Calculated substitution energy and density of states near the Fermi level for point defects in crystals that contain nickel

For 10 point defects in crystals that contain nickel, the substitution energy and density of states near the Fermi level were calculated with PBEsol using the unnamed code, and the results are collected below.

```
crystal	crystal structure	defect	substitution energy (eV)	DOS within 0.4 eV of the Fermi level (states/eV per atom)
CoNi2Si6	Immm	As-doped, cell of 36 atoms	1.1	0.2
Ni4W	I4/m	Au-doped, cell of 30 atoms	0.7	1.0
ThInNi	P-62m	Mg-doped, cell of 27 atoms	0.7	0.7
ThNi	Pnma	Cu-doped, cell of 32 atoms	0.6	1.0
ThNi2Ge2	I4/mmm	Ga-doped, +0.75% biaxial strain in the (001) plane, cell of 25 atoms	0.4	0.7
AlGa8Ni6	R-3	Ge-doped, cell of 30 atoms	0.3	0.3
NiPtAs4	P2_1/c	P-doped, cell of 24 atoms	-0.1	0.2
Ni3S4	Fd-3m	Co-doped, cell of 28 atoms	-0.5	0.6
InNi	CsCl type	Al-doped, cell of 32 atoms	-0.8	0.5
NiCu2SnSe4	I-4	Al-doped, cell of 32 atoms	-0.9	0.6
```

As-doped CoNi2Si6 has the highest substitution energy in the table, at 1.1 eV, and Al-doped NiCu2SnSe4 the lowest, at -0.9 eV. The substitution energy and the density of states near the Fermi level vary largely independently of each other across the table. Averaged over the 3 crystals that contain thorium, the substitution energy is 0.6 eV. For the rest it is 0.0 eV. All defects here are neutral. Their energies refer to atoms exchanged with the pure elements.